Calculated elastic constant C44, elastic constant C11 and mean nearest-neighbour distance of crystals that contain strontium

This table holds calculated values of the elastic constant C44, elastic constant C11 and mean nearest-neighbour distance for 20 crystals that contain strontium, obtained with LDA in VASP. The formula fixes the mean atomic mass, so this column does not depend on the calculations.

| crystal | C44 (GPa) | mean atomic mass (u) | C11 (GPa) | mean nearest-neighbour distance (Å) |
|---|---|---|---|---|
| SrTe (rock salt) | 15.3 | 108 | 96 | 3.27 |
| SrClF (P4/nmm) | 32.2 | 47 | 106 | 2.63 |
| SrAgAs (P6_3/mmc) | 33.5 | 90 | 149 | 2.80 |
| SrO (NiAs type) | 45.4 | 52 | 166 | 2.53 |
| SrMgO2 (R-3m) | 80.0 | 36 | 192 | 2.27 |
| SrCdO2 (R-3m) | 48.8 | 58 | 200 | 2.40 |
| SrCaO2 (R-3m) | 80.2 | 40 | 204 | 2.43 |
| Sr2ZrPbO6 (P4/mmm) | 61.9 | 57 | 262 | 2.22 |
| SrNbTeO2 (P4/mmm) | 10.2 | 68 | 270 | 2.37 |
| SrNbSeO2 (P4/mmm) | 20.6 | 58 | 334 | 2.30 |
| SrSnO3 (cubic perovskite) | 85.7 | 51 | 339 | 2.19 |
| Sr2ZrSnO6 (Fm-3m) | 78.6 | 48 | 347 | 2.19 |
| BaSrTi2O6 (Fm-3m) | 126.7 | 42 | 362 | 2.12 |
| SrZr2PbO6 (Fm-3m) | 70.0 | 57 | 362 | 2.22 |
| SrTi2PbO6 (Fm-3m) | 111.0 | 49 | 363 | 2.10 |
| SrTi2SnO6 (Fm-3m) | 105.0 | 40 | 363 | 2.09 |
| Sr2TiMnO6 (P4/mmm) | 122.7 | 37 | 377 | 2.04 |
| SrCaTi2O6 (Fm-3m) | 109.8 | 32 | 391 | 2.08 |
| BaSrHf2O6 (Fm-3m) | 92.5 | 68 | 391 | 2.22 |
| SrHf2PbO6 (Fm-3m) | 79.2 | 75 | 394 | 2.20 |

SrHf2PbO6 has the highest elastic constant C11 in the table, 394 GPa, and SrTe has the lowest, 96 GPa. On the whole, the elastic constant C11 falls as the mean nearest-neighbour distance rises, with some exceptions. Compared with BaSrTi2O6, BaSrHf2O6 has a larger mean nearest-neighbour distance, 2.22 Å against 2.12 Å, but an elastic constant C11 that is higher, 391 GPa against 362 GPa. Likewise, SrHf2PbO6 has a larger mean nearest-neighbour distance than SrTi2SnO6 (2.20 Å versus 2.09 Å) and still has an elastic constant C11 that is higher, with 394 GPa against 363 GPa. With 2.27 Å and 2.30 Å, the mean nearest-neighbour distance of SrMgO2 and SrNbSeO2 is almost equal, while the elastic constant C11 is 192 GPa for SrMgO2 and 334 GPa for SrNbSeO2.